We calculated the band gap and effective electron mass for 12 crystals that contain indium and collected the results in the table below. The method was PBE, and the program was VASP. Note for beginners: the mean atomic mass was obtained from the chemical formula alone, not from the calculations.

| crystal | mean atomic mass (u) | band gap (eV) | electron mass (mₑ) |
|---|---|---|---|
| Mg2Al2GaInO8 (Pm) | 29.65 | 2.632 | 0.303 |
| Al3GaIn2N6 (P1) | 38.70 | 1.868 | 0.209 |
| Al5GaIn2O12 (P1) | 31.31 | 2.839 | 0.315 |
| Na2In2GeS6 (Cc) | 49.15 | 2.255 | 0.298 |
| Sc2GaInCd2O8 (C2/m) | 44.80 | 1.814 | 0.255 |
| InTlPb2I6 (Amm2) | 149.50 | 2.009 | 0.371 |
| Al5InN6 (Pm) | 27.81 | 2.180 | 0.261 |
| Zn2GaIn3O8 (R-3m) | 48.07 | 1.276 | 0.178 |
| Al4In3As2P5 (Cm) | 54.08 | 1.140 | 0.110 |
| CsTi2InO6 (P4/mmm) | 43.95 | 1.048 | 0.334 |
| Al3In2B3N8 (Pm) | 28.44 | 0.838 | 0.349 |
| AlInB2N4 (Pm) | 27.43 | 0.760 | 0.315 |

We looked for a trend between the mean atomic mass and the band gap and did not find one in this table. Keep in mind that PBE usually gives band gaps that are smaller than the measured values.